The volume per atom and density shown here were calculated for 7 crystals of two elements with VASP at the LAK level.

\begin{tabular}{lrr}
\hline
crystal & volume per atom (Å³) & density (g/cm³) \\
\hline
Rb2Te (antifluorite) & 52.62 & 3.140 \\
MgTe (wurtzite) & 34.67 & 3.638 \\
ZrHf (WC type) & 24.11 & 9.289 \\
ScTi5 (P-62m) & 19.06 & 4.128 \\
Ti7Ir (Pm-3) & 17.01 & 6.434 \\
Cu2Pt (antifluorite) & 16.74 & 10.653 \\
WMo3 (Immm) & 16.37 & 11.962 \\
\hline
\end{tabular}

In general, the density decreases as the volume per atom increases, though not in every case. The trend does not always hold. ZrHf has a larger volume per atom than ScTi5 (24.11 Å³ against 19.06 Å³), yet its density is higher: 9.289 g/cm³ compared with 4.128 g/cm³.

Density is mean atomic mass over volume per atom. For ZrHf, the mean atomic mass is 134.9 u, against 47.4 u for ScTi5. This is why ZrHf is the denser of the two, even though its atoms take up more room. The density ranges from 3.140 g/cm³ for Rb2Te to 11.962 g/cm³ for WMo3. Ti7Ir and Cu2Pt nearly match in volume per atom (17.01 Å³ and 16.74 Å³), whereas their densities stand clearly apart at 6.434 g/cm³ and 10.653 g/cm³.